Calculated volume per atom, density and Poisson's ratio of crystals that contain carbon

For 10 crystals that contain carbon, volume per atom, density and Poisson's ratio were calculated with MACE-MPA-0+D3(BJ) in MACE and are tabulated below.

```
crystal,structure,volume per atom (Å³),density (g/cm³),Poisson's ratio
Zn5TeC2,P-62m,16.719,5.941,0.3512
Al2AsCNO,R-3m,11.412,4.145,0.3232
SiGe3C2O4,C2,12.393,4.475,0.2771
Si2CO6,C2,10.456,2.897,0.2047
Al2CS,P3m1,15.220,2.674,0.2857
SiC,zinc blende,10.333,3.222,0.2086
ZnSe3C,R-3c,20.384,5.121,0.3542
YAlCO,P6_3mc,13.327,4.482,0.2505
Ge2CO2,I-4m2,12.444,5.051,0.2542
LuAl2CNO,R-3m,11.641,6.441,0.2366
```

ZnSe3C shows the highest Poisson's ratio here (0.3542), while Si2CO6 shows the lowest (0.2047). Crystals whose volume per atom is larger tend to have a higher Poisson's ratio as well. This does not hold for YAlCO and Al2AsCNO. Although YAlCO has the larger volume per atom (13.327 Å³ against 11.412 Å³), its Poisson's ratio of 0.2505 is lower than the 0.3232 of Al2AsCNO. Crystals that contain silicon (3 in all) average 0.2301 in Poisson's ratio, against 0.2937 for the remaining ones.